### Point defects in crystals that contain tantalum compared by maximum gap near the Fermi level and distance to the site's neighbours

For 9 point defects in crystals that contain tantalum, the maximum gap near the Fermi level and distance to the site's neighbours below were calculated with PBEsol in VASP 6.6.1.

```
crystal    crystal structure                      defect  max. gap near the Fermi level (eV)  mean distance to neighbours (Å)
YScTa2O8                  P2  Nb-doped, cell of 24 atoms                                 3.7                            2.005
LiTa2AgO6                 R3  Sb-doped, cell of 40 atoms                                 1.9                            1.998
ScTaO4                    Pc                     12.5% N                                 1.6                            2.198
NaLiTa2O6                 R3  Nb-doped, cell of 40 atoms                                 3.2                            1.989
Li2TaPO6                  R3  Ru-doped, cell of 40 atoms                                 1.2                            1.901
K2TaNbO6              P4/mmm  Cl-doped, cell of 30 atoms                                 1.6                            2.418
KTaO3       cubic perovskite                    14.3% Ba                                 2.2                            2.814
MgTa2O6             P4_2/mnm  Nb-doped, cell of 36 atoms                                 2.7                            1.984
TaNbN2                  Imm2                    11.1% Zr                                 0.4                            2.268
```

Across these entries, distance to the site's neighbours and maximum gap near the Fermi level vary without a clear connection. The largest maximum gap near the Fermi level belongs to Nb-doped YScTa2O8, the smallest to TaNbN2 with 11.1% Zr. Nb-doped YScTa2O8 (2.005 Å) and Sb-doped LiTa2AgO6 (1.998 Å) nearly match in distance to the site's neighbours. In maximum gap near the Fermi level they differ clearly, 3.7 eV against 1.9 eV.